Below are lattice parameter b, lattice parameter a and minimum direct gap for 10 crystals of space group Pnnm. These are calculated values, obtained with LDA in GPAW 26.7.0. The atomic mass column is taken from the formula. It was not calculated.

```
crystal  b (Å)  a (Å)  minimum direct gap (eV)  mean atomic mass (u)
FeAs2     5.87   5.21                    0.454                  68.6
FeP2      5.55   4.90                    0.669                  39.3
OsSe2     5.91   4.80                    0.766                 116.1
OsSb2     6.63   5.90                    0.772                 144.6
RuAs2     6.13   5.39                    0.792                  83.6
FeSe2     5.65   4.69                    0.911                  71.3
OsAs2     6.15   5.39                    0.926                 113.4
RuSe2     5.90   4.81                    1.044                  86.3
FeS2      5.30   4.34                    1.270                  40.0
CdCl2     6.20   5.82                    2.757                  61.1
```

For these crystals, the lattice parameter b and the minimum direct gap appear unrelated. Of all crystals listed, CdCl2 has the largest minimum direct gap (2.757 eV) and FeAs2 the smallest (0.454 eV).